Results for crystals that contain carbon: minimum direct gap and mean nearest-neighbour distance

For 12 crystals that contain carbon, I calculated the minimum direct gap and mean nearest-neighbour distance with r2SCAN, using VASP. The values are collected below.

\begin{tabular}{lrr}
\hline
crystal & minimum direct gap (eV) & mean nearest-neighbour distance (Å) \\
\hline
CO2 (I-42d) & 8.8 & 1.3944 \\
SiC7 (P-43m) & 3.2 & 1.6295 \\
KMgCO3F (P-6m2) & 4.4 & 1.6735 \\
RbSrCO3F (P-6m2) & 4.8 & 1.8507 \\
Ti2CO2 (I-4m2) & 1.3 & 1.8804 \\
SiPbC2 (P6\_3mc) & 0.8 & 1.9722 \\
Al4CSN2 (I-42m) & 1.4 & 1.9733 \\
Pb2CBr2O3 (P4/mbm) & 3.2 & 2.0293 \\
GePbC2 (P-4m2) & 0.5 & 2.0810 \\
HfC (zinc blende) & 0.6 & 2.1742 \\
Si6Ge5C (Cm) & 0.6 & 2.1857 \\
ZrC (zinc blende) & 0.7 & 2.2041 \\
\hline
\end{tabular}

The largest mean nearest-neighbour distance in the table belongs to ZrC (2.2041 Å), and the smallest to CO2 (1.3944 Å). Crystals with a larger minimum direct gap tend to have a smaller mean nearest-neighbour distance, although the trend is not strict. An exception is ZrC: its minimum direct gap (0.7 eV) is larger than that of GePbC2 (0.5 eV), yet its mean nearest-neighbour distance (2.2041 Å) is larger than that of GePbC2 (2.0810 Å). A comparison of Pb2CBr2O3 with Ti2CO2 also runs against the trend. With 3.2 eV against 1.3 eV, Pb2CBr2O3 has the larger minimum direct gap, but its mean nearest-neighbour distance of 2.0293 Å is larger than that of Ti2CO2, which is 1.8804 Å.